The table holds 8 crystals with the hcp structure. It lists their elastic constant C33, lattice parameter c, elastic constant C44 and density. VASP was used to compute these with r2SCAN.

```
crystal  C33 (GPa)  c (Å)  C44 (GPa)  density (g/cm³)
Sc            96.8  5.189         24              3.0
Al           143.5  4.630         20              2.8
Ti           201.3  4.639         53              4.6
Hf           208.7  5.030         64             13.3
Cu           286.5  4.133         47              9.2
Ni           351.1  4.077         59              9.2
Rh           477.5  4.352         77             12.4
Ir           641.1  4.436        104             22.2
```

Ir has the highest elastic constant C44 in the table, at 104 GPa. Al has the lowest, at 20 GPa. The elastic constant C44 mostly grows with the density. A few crystals may break this pattern. An exception: Hf has a density of 13.3 g/cm³, above the 12.4 g/cm³ of Rh. Its elastic constant C44, 64 GPa, is lower than the 77 GPa of Rh.